All values in the table were calculated with TPSS using VASP 6.6.1. They cover the volume per atom, band gap and density of 12 crystals of four elements.

```
crystal,structure,volume per atom (Å³),band gap (eV),density (g/cm³)
ZnGa4CdO8,F-43m,11.188,2.0,6.2
Si2Ge2PbC,Imm2,21.806,0.0,5.3
Nb2VCN2,P-3m1,10.277,0.0,7.5
GaBPN,P3m1,11.920,0.5,4.4
MgSnSbP,I2_12_12_1,29.879,0.5,4.1
ZrHfTi2N4,P4/mmm,10.847,0.0,8.1
AlB2AsP2,P3m1,15.309,0.7,3.4
Mg2AlAgSe4,I-42m,25.897,1.9,4.0
SrTa2PbO6,P4/mmm,13.403,0.0,9.3
Nb2W3C2N3,Pm,10.645,0.0,12.5
Ti2PdPtSi4,Pm,15.255,0.0,6.9
Sb2As2Te5Se,Pm,30.492,0.3,6.0
```

A higher density mostly goes with a smaller volume per atom. Sb2As2Te5Se and AlB2AsP2 do not follow this: Sb2As2Te5Se has the higher density (6.0 g/cm³ against 3.4 g/cm³), but its volume per atom is larger (30.492 Å³ against 15.309 Å³). Despite more volume per atom, Sb2As2Te5Se is denser than AlB2AsP2. The mean atomic mass accounts for this: 111 u for Sb2As2Te5Se, 31 u for AlB2AsP2. A further exception: SrTa2PbO6 has the higher density (9.3 g/cm³ against 6.2 g/cm³ for ZnGa4CdO8), yet its volume per atom is larger (13.403 Å³ against 11.188 Å³). For SrTa2PbO6, the larger volume per atom is more than offset by the heavier atoms (75 u against 42 u for ZnGa4CdO8). As a result SrTa2PbO6 has the higher density. Synthesisability is outside the scope of these calculations, and some entries are hypothetical.